The table reports formation energy, density and volume per atom for 10 crystals that contain tantalum. These values were not measured but calculated, with PBE in CP2K 2026.2.

```
crystal     structure  formation energy (eV/atom)  density (g/cm³)  volume per atom (Å³)
K2TaNbO6           C2                     -2.5452             4.60                  16.2
Ta2MnSnO8        C2/m                     -2.2267             6.04                  15.2
HfTi2TaN4       I-4m2                     -1.6485            10.22                  10.4
HfTi2Ta2N5        R3m                     -1.4942            11.24                  10.4
Ta3CN2           Imm2                     -0.9819            14.63                  11.0
ZrTaC2           P3m1                     -0.8613            10.20                  12.1
TaW2MoP4        P-6m2                     -0.6226            10.70                  14.9
Ta3CrC2      P6_3/mmc                     -0.3575            13.47                  12.7
TaCo6W         P4/mmm                     -0.1100            12.68                  11.8
TaW2Mo           P2/m                     -0.0850            16.30                  16.4
```

- Nearly matching volumes per atom (16.2 Å³ and 16.4 Å³) are found for K2TaNbO6 and TaW2Mo, yet their formation energies of -2.5452 eV/atom and -0.0850 eV/atom are clearly distinct.
- When the crystals are compared by volume per atom, no consistent pattern in the formation energy emerges.
- Averaged over the 3 crystals that contain nitrogen, the volume per atom is 10.6 Å³. For the other crystals, the average is 14.2 Å³.